Mean nearest-neighbour distance and Drude plasma energy of crystals that contain iridium

The table lists mean nearest-neighbour distance and Drude plasma energy for 15 crystals that contain iridium. All values were calculated with r2SCAN in the unnamed code.

| crystal | structure | mean nearest-neighbour distance (Å) | Drude plasma energy (eV) |
|---|---|---|---|
| Ir2N | antifluorite | 2.3094 | 6.937 |
| Ir2P | antifluorite | 2.4024 | 7.934 |
| Al2CoIr | Heusler | 2.5305 | 4.126 |
| Cu2Ir | I4/mmm | 2.5645 | 6.688 |
| AlGaIr2 | P4/mmm | 2.6022 | 4.614 |
| Cu2AgIr | I-4m2 | 2.6290 | 3.062 |
| AlIrWMo | Pmmm | 2.6292 | 4.734 |
| SrGa2Ir3 | P6/mmm | 2.6521 | 5.688 |
| Al5Ir | Pmmm | 2.6611 | 7.724 |
| IrSn | NiAs type | 2.6994 | 6.442 |
| PtIr | R-3m | 2.7406 | 8.586 |
| NbIrRu2 | P4/mmm | 2.7437 | 7.342 |
| AgIrWMo | Pmm2 | 2.7548 | 4.815 |
| NbIr3 | Cu3Au type | 2.7572 | 5.522 |
| CaIr2 | cubic Laves | 2.8142 | 3.679 |

CaIr2 has the largest mean nearest-neighbour distance in the table, 2.8142 Å. Ir2N has the smallest, 2.3094 Å. In this table, Drude plasma energy and mean nearest-neighbour distance show no clear relation.